Calculations with PBE in VASP supplied the volume per atom and density shown below for 8 crystals that contain iodine.

```json
[
  {"crystal": "PrW2I2 (P4/mmm)", "volume per atom (Å³)": 26.44, "density (g/cm³)": 9.58},
  {"crystal": "NaAg2I3 (R-3m)", "volume per atom (Å³)": 52.57, "density (g/cm³)": 3.26},
  {"crystal": "AgI (wurtzite)", "volume per atom (Å³)": 36.38, "density (g/cm³)": 5.36},
  {"crystal": "HoSiI4 (P4/mmm)", "volume per atom (Å³)": 74.15, "density (g/cm³)": 2.62},
  {"crystal": "CaTeI3 (P6mm)", "volume per atom (Å³)": 55.15, "density (g/cm³)": 3.30},
  {"crystal": "Y4I (P-43m)", "volume per atom (Å³)": 39.62, "density (g/cm³)": 4.04},
  {"crystal": "MgSI (P-6m2)", "volume per atom (Å³)": 27.26, "density (g/cm³)": 3.72},
  {"crystal": "Nd3Si2I (P4/mmm)", "volume per atom (Å³)": 28.38, "density (g/cm³)": 6.00}
]
```

At one end of the range stands HoSiI4, with a volume per atom of 74.15 Å³. At the other stands PrW2I2, with 26.44 Å³. There is a general tendency for the density to be lower in crystals with a larger volume per atom.

One exception is AgI: its volume per atom of 36.38 Å³ is larger than the 27.26 Å³ of MgSI, but its density, 5.36 g/cm³, is higher than that of MgSI, 3.72 g/cm³. The greater density of AgI compared with MgSI, despite its larger volume per atom, follows from its higher mean atomic mass: 117 u as opposed to 61 u. Since density is mean atomic mass over volume per atom, the heavier atoms more than offset the extra volume.

With PBE, volumes tend to come out slightly large and densities correspondingly slightly low.